Computed transverse speed of sound and Poisson's ratio across a set of crystals of space group Immm that contain tin

This table reports the transverse speed of sound and Poisson's ratio of 12 crystals of space group Immm that contain tin, calculated with PET-OMat-S using UPET.

<table>
<tr><th>crystal</th><th>transverse speed of sound (km/s)</th><th>Poisson's ratio</th></tr>
<tr><td>NbV2SnO8</td><td>4.096</td><td>0.29</td></tr>
<tr><td>MoSn3O8</td><td>3.306</td><td>0.33</td></tr>
<tr><td>NiCuAg2Sn2</td><td>1.333</td><td>0.41</td></tr>
<tr><td>Si3SnO8</td><td>5.267</td><td>0.25</td></tr>
<tr><td>WSn3O8</td><td>3.290</td><td>0.31</td></tr>
<tr><td>Mg6SiSn2</td><td>3.125</td><td>0.22</td></tr>
<tr><td>CuAgAu2Sn2</td><td>1.436</td><td>0.37</td></tr>
<tr><td>NiCuAu2Sn2</td><td>1.535</td><td>0.37</td></tr>
<tr><td>Sn3Se2S</td><td>2.006</td><td>0.30</td></tr>
<tr><td>CuAg3Sn2</td><td>1.608</td><td>0.36</td></tr>
<tr><td>SnPb2Se2S</td><td>1.822</td><td>0.29</td></tr>
<tr><td>V2MoSnO8</td><td>4.256</td><td>0.30</td></tr>
</table>

At the upper end of the range of Poisson's ratio lies NiCuAg2Sn2 with 0.41, and at the lower end Mg6SiSn2 with 0.22. In most cases, a higher transverse speed of sound goes together with a lower Poisson's ratio.

This does not hold for MoSn3O8 compared with SnPb2Se2S. With a higher transverse speed of sound, 3.306 km/s versus 1.822 km/s, MoSn3O8 nonetheless has a higher Poisson's ratio, 0.33 versus 0.29. The 4 crystals that contain copper have a mean Poisson's ratio of 0.38, compared with 0.29 for the rest. It should be kept in mind that such calculations do not tell whether every one of these crystals can be made. Several exist only on paper.